I ran 11 crystals of three elements through GPAW at the r2SCAN level. The table gives their density of states near the Fermi level and formation energy. The mean atomic mass follows from the formula alone. The calculations don't give it.

```
crystal	mean atomic mass (u)	DOS within 0.2 eV of the Fermi level (states/eV per atom)	formation energy (eV/atom)
LiCu2Sb2 (I4/mmm)	76	0.21	-0.1000
Hf4BC3 (Pm-3m)	95	0.25	-0.9493
NiPdSi2 (Pmn2_1)	55	0.29	-0.4299
Hf3Cu4Ge2 (P-62m)	104	0.31	-0.4699
ZnAg6Sn (Pmm2)	104	0.32	0.0224
Pb4CI4 (I4/mmm)	150	0.32	-0.0190
Ta2Nb3C5 (Immm)	70	0.33	-0.7202
LiMoC2 (R-3m)	32	0.33	0.5302
Zr3MoN4 (P-6m2)	53	0.52	-1.4215
Cr6InSi (Pm-3)	57	0.60	0.2738
Cr3W2N5 (P-6m2)	59	0.80	-0.3341
```

I looked for a relation between formation energy and density of states near the Fermi level. In this table there isn't a clear one. LiMoC2 has the highest formation energy, at 0.5302 eV/atom. Zr3MoN4 has the lowest, at -1.4215 eV/atom.